### The bulk modulus, transverse speed of sound and longitudinal speed of sound of crystals that contain niobium

The table lists the bulk modulus, transverse speed of sound and longitudinal speed of sound of 10 crystals that contain niobium. The values were calculated with PET-OMat-S in UPET 0.3.1.

| crystal | bulk modulus (GPa) | transverse speed of sound (km/s) | longitudinal speed of sound (km/s) |
|---|---|---|---|
| HfNb2WSi4 (Pm) | 183.2 | 3.219 | 5.9 |
| TaNbN2 (Pbcm) | 336.4 | 3.915 | 7.0 |
| TaNb2VO8 (Cmm2) | 180.2 | 3.516 | 6.7 |
| Ta2Nb4CN2 (C2) | 244.3 | 3.152 | 6.1 |
| Ta5Nb3N8 (Amm2) | 340.9 | 3.791 | 6.8 |
| NbVW2Si4Ge4 (Pmma) | 169.4 | 3.826 | 6.3 |
| NbSiP (P4/nmm) | 172.7 | 4.449 | 7.6 |
| NbH2 (fluorite) | 193.0 | 3.366 | 6.7 |
| Nb6SiPb (Pm-3) | 151.3 | 2.466 | 5.0 |
| Ta2NbC3 (C2/m) | 303.1 | 3.799 | 6.7 |

The longitudinal speed of sound ranges from 5.0 km/s for Nb6SiPb to 7.6 km/s for NbSiP. Most crystals with a higher longitudinal speed of sound also show a higher transverse speed of sound. Compare TaNb2VO8 and NbVW2Si4Ge4. The longitudinal speed of sound is 6.7 km/s for TaNb2VO8 and 6.3 km/s for NbVW2Si4Ge4. The transverse speed of sound is 3.516 km/s for TaNb2VO8 and 3.826 km/s for NbVW2Si4Ge4. So TaNb2VO8 has the higher longitudinal speed of sound but the lower transverse speed of sound.

The calculations say nothing about whether every crystal here can be made. Some have so far been described only on paper.